Density and electronic permittivity of crystals of space group P3_221 from calculation

Here you find 9 crystals of space group P3_221 with their density and electronic permittivity, each calculated with PBEsol in VASP 6.6.1.

| crystal | density (g/cm³) | electronic relative permittivity |
|---|---|---|
| SiSe2 | 4.2 | 8.4 |
| S | 2.1 | 5.6 |
| SnO2 | 5.1 | 4.0 |
| CO2 | 3.4 | 3.5 |
| GeO2 | 4.3 | 3.2 |
| AlAsO4 | 3.3 | 2.8 |
| HfO2 | 4.8 | 2.7 |
| SiO2 | 2.6 | 2.5 |
| AlPO4 | 2.6 | 2.4 |

The density and the electronic permittivity show no clear relation in this table. The density is highest for SnO2, at 5.1 g/cm³, and lowest for S, at 2.1 g/cm³. Take the series CO2 3.4 g/cm³, SiO2 2.6 g/cm³, GeO2 4.3 g/cm³, SnO2 5.1 g/cm³: one element moves down its group, and the density shows no uniform rise or fall.